For 10 crystals that contain boron, the density of states near the Fermi level, elastic constant C11 and Young's modulus were calculated with r2SCAN using the unnamed plane-wave code, and the results are given below.

\begin{tabular}{lrrrr}
\hline
crystal & structure & DOS within 0.2 eV of the Fermi level (states/eV per atom) & C11 (GPa) & Young's modulus (GPa) \\
\hline
VB2 & P6/mmm & 0.38 & 719 & 596.74 \\
TiNbB4 & P6/mmm & 0.24 & 658 & 576.35 \\
ZrB2 & P6/mmm & 0.10 & 581 & 540.92 \\
WMoB & P3m1 & 0.38 & 504 & 422.11 \\
YB6 & Pm-3m & 0.12 & 481 & 228.08 \\
MgB2 & P6/mmm & 0.22 & 450 & 299.14 \\
HfNbB2 & R-3m & 0.35 & 359 & 310.22 \\
HfVB2 & P4/mmm & 0.36 & 340 & 296.07 \\
LaMgBN & P4/nmm & 0.30 & 142 & 143.61 \\
Mg6Zn2BN & P4/mmm & 0.39 & 131 & 86.51 \\
\hline
\end{tabular}

Most crystals with a higher Young's modulus also show a higher elastic constant C11, although the pattern is not strict. Against this tendency, HfNbB2 combines a higher Young's modulus than YB6 (310.22 GPa against 228.08 GPa) with an elastic constant C11 that is lower (359 GPa against 481 GPa). Averaged over the 3 crystals that contain magnesium, the elastic constant C11 is 241 GPa, compared with 520 GPa for the rest.